### Volumes per atom for a set of crystals that contain carbon

This table gives calculated volumes per atom for 8 crystals that contain carbon. The method is PBEsol+D4, and the calculations were done in the unnamed code. No calculation lies behind the mean atomic mass. It follows directly from the formula.

```
crystal,structure,mean atomic mass (u),volume per atom (Å³)
TiC,rock salt,29.9,9.8
WC,rock salt,97.9,10.2
WC,WC type,97.9,10.2
SiC,P6_3mc,20.0,10.2
SiC,wurtzite,20.0,10.2
NbC,rock salt,52.5,10.9
HfC,rock salt,95.3,12.1
ZrC,rock salt,51.6,12.6
```

At one end of the volume per atom column stands ZrC with 12.6 Å³. At the other end stands TiC with 9.8 Å³. Sorted by volume per atom, the crystals show no orderly pattern in their mean atomic masses. The volume per atom shows no consistent direction along TiC 9.8 Å³, ZrC 12.6 Å³, HfC 12.1 Å³, where one element moves down its group.